This table collects calculated values of change in volume per atom and distance to the site's neighbours for 15 point defects in crystals that contain niobium. The calculations used PET-MAD-S 1.6 as implemented in UPET.

<table>
<tr><th>crystal</th><th>crystal structure</th><th>defect</th><th>change in volume (%)</th><th>mean distance to neighbours (Å)</th></tr>
<tr><td>NbMoN2</td><td>P6_3/mmc</td><td>Bi-doped, cell of 32 atoms</td><td>3.4</td><td>2.497</td></tr>
<tr><td>TiNbCN</td><td>R3m</td><td>7.69% Cl</td><td>2.1</td><td>2.488</td></tr>
<tr><td>TiNb2MoN4</td><td>P-3m1</td><td>25% C</td><td>1.6</td><td>2.205</td></tr>
<tr><td>Hf2TaNbN4</td><td>P3m1</td><td>Zr-doped, cell of 32 atoms</td><td>0.8</td><td>2.260</td></tr>
<tr><td>TaNbW2</td><td>P2/m</td><td>12.5% Zr</td><td>0.6</td><td>2.841</td></tr>
<tr><td>Ta2NbSi6</td><td>C222</td><td>4.17% Al</td><td>0.5</td><td>2.855</td></tr>
<tr><td>HfNbCN</td><td>R3m</td><td>B-doped, cell of 28 atoms</td><td>0.5</td><td>2.253</td></tr>
<tr><td>Zr2TaNbN4</td><td>Pmm2</td><td>Hf-doped, cell of 32 atoms</td><td>0.5</td><td>2.239</td></tr>
<tr><td>Ta2NbW5</td><td>P2/m</td><td>12.5% Hf</td><td>0.5</td><td>2.836</td></tr>
<tr><td>NbMoCN</td><td>P3m1</td><td>B-doped, cell of 36 atoms</td><td>0.4</td><td>2.242</td></tr>
<tr><td>Ta3Nb5N8</td><td>P3m1</td><td>12.5% O</td><td>0.1</td><td>2.279</td></tr>
<tr><td>TaNbAl6</td><td>P4/mmm</td><td>8.33% Zn</td><td>-0.2</td><td>2.803</td></tr>
<tr><td>HfNbC2</td><td>R-3m</td><td>N-doped, cell of 28 atoms</td><td>-0.2</td><td>2.302</td></tr>
<tr><td>Hf3Ta2NbC6</td><td>Pmm2</td><td>16.7% N</td><td>-0.6</td><td>2.269</td></tr>
<tr><td>TaNb3C4</td><td>C2/m</td><td>25% H</td><td>-2.1</td><td>2.268</td></tr>
</table>

In these data, the change in volume per atom and the distance to the site's neighbours appear unrelated. The 8 crystals that contain nitrogen have a mean distance to the site's neighbours of 2.308 Å. The others average 2.596 Å.